Point defects in crystals that contain copper: density of states near the Fermi level and substitution energy

Calculated density of states near the Fermi level and substitution energy for 8 point defects in crystals that contain copper follow. Method: PBE, program: Quantum ESPRESSO.

```
crystal	crystal structure	defect	DOS within 0.4 eV of the Fermi level (states/eV per atom)	substitution energy (eV)
Cu4SnN4	P-43m	C-doped, cell of 36 atoms	0.72	1.0
Hf2Cu	I4/mmm	Sc-doped, cell of 27 atoms	0.61	0.0
CuO	P4_2/mmc	In-doped, cell of 32 atoms	0.56	-0.8
AlCu6Ir	P4/mmm	Ni-doped, cell of 32 atoms	0.37	-0.2
Al2Cu	I4/mcm	Zn-doped, cell of 24 atoms	0.36	0.3
Al4Cu	I4/mmm	Ni-doped, cell of 25 atoms	0.33	-0.9
CuAsS	Pnma	Al-doped, cell of 24 atoms	0.17	-0.5
Ba2LaTaCu2O8	P4/mmm	F-doped, cell of 28 atoms	0.09	-0.9
```

Crystals with a higher density of states near the Fermi level mostly have a higher substitution energy as well. Compare In-doped CuO and Zn-doped Al2Cu: density of states near the Fermi level is 0.56 states/eV per atom and 0.36 states/eV per atom, substitution energy is −0.8 eV and 0.3 eV. So In-doped CuO has the higher density of states near the Fermi level but the lower substitution energy.